### Crystals that contain copper compared by Fermi velocity and density of states near the Fermi level

VASP 6.6.1 calculations with HSE06 give the Fermi velocity and density of states near the Fermi level of the 9 crystals that contain copper listed here. Before these calculations, each structure was relaxed with r2SCAN. Mean atomic masses are taken from the formulas rather than computed.

| crystal | mean atomic mass (u) | mean Fermi velocity (×10⁵ m/s) | DOS within 0.2 eV of the Fermi level (states/eV per atom) |
|---|---|---|---|
| CuPd2Sn (Heusler) | 98.77 | 11.885 | 0.30 |
| InCuPd2 (Heusler) | 97.80 | 10.238 | 0.32 |
| CuAg (R-3m) | 85.71 | 15.360 | 0.23 |
| InCu3 (Cu3Au type) | 76.36 | 14.615 | 0.22 |
| AlCuPd2 (Heusler) | 75.84 | 9.527 | 0.33 |
| Cu3Ag (C2/m) | 74.63 | 13.565 | 0.22 |
| Ga2Cu (P4/mmm) | 67.66 | 13.907 | 0.20 |
| Cu2Ge (antifluorite) | 66.57 | 12.965 | 0.30 |
| AlCu3 (Fm-3m) | 54.41 | 14.946 | 0.21 |

Crystals with a higher Fermi velocity mostly have a lower density of states near the Fermi level. The trend does not hold for CuAg and Ga2Cu: with a higher Fermi velocity (15.360 ×10⁵ m/s against 13.907 ×10⁵ m/s), CuAg has a higher density of states near the Fermi level (0.23 states/eV per atom against 0.20 states/eV per atom). A mean Fermi velocity of 10.550 ×10⁵ m/s holds for the 3 crystals that contain palladium, compared with 14.226 ×10⁵ m/s for the others. CuAg has the highest Fermi velocity (15.360 ×10⁵ m/s), AlCuPd2 the lowest (9.527 ×10⁵ m/s).